I ran PET-OMat-S calculations in UPET 0.3.1 for 6 films that contain aluminium, and the table collects their surface energy and mean nearest-neighbour distance.

| crystal | crystal structure | film | surface energy (J/m²) | mean nearest-neighbour distance (Å) |
|---|---|---|---|---|
| Al2InSb3(010) | Imm2 | 20.0 Å | 0.518 | 2.7157 |
| Zr2ZnAl2Ni(010) | C2/m | 7.6 Å | 1.714 | 2.5591 |
| Al2Cu(101) | I4/mcm | 9.5 Å | 1.064 | 2.5074 |
| AlCo2Rh(110) | Pmmm | 4.2 Å | 1.548 | 2.4625 |
| AlCo2(11-20) | P-3m1 | 7.9 Å | 2.080 | 2.4109 |
| Al4Co3(010) | Cm | 6.8 Å | 2.016 | 2.3836 |

I see a general tendency for a larger mean nearest-neighbour distance to go with a lower surface energy. One case against the trend: for Zr2ZnAl2Ni(010) the mean nearest-neighbour distance is 2.5591 Å and the surface energy is 1.714 J/m², for Al2Cu(101) the mean nearest-neighbour distance is 2.5074 Å and the surface energy is 1.064 J/m². The larger mean nearest-neighbour distance here comes with the higher surface energy. The largest mean nearest-neighbour distance in the table belongs to Al2InSb3(010) (2.7157 Å), the smallest to Al4Co3(010) (2.3836 Å).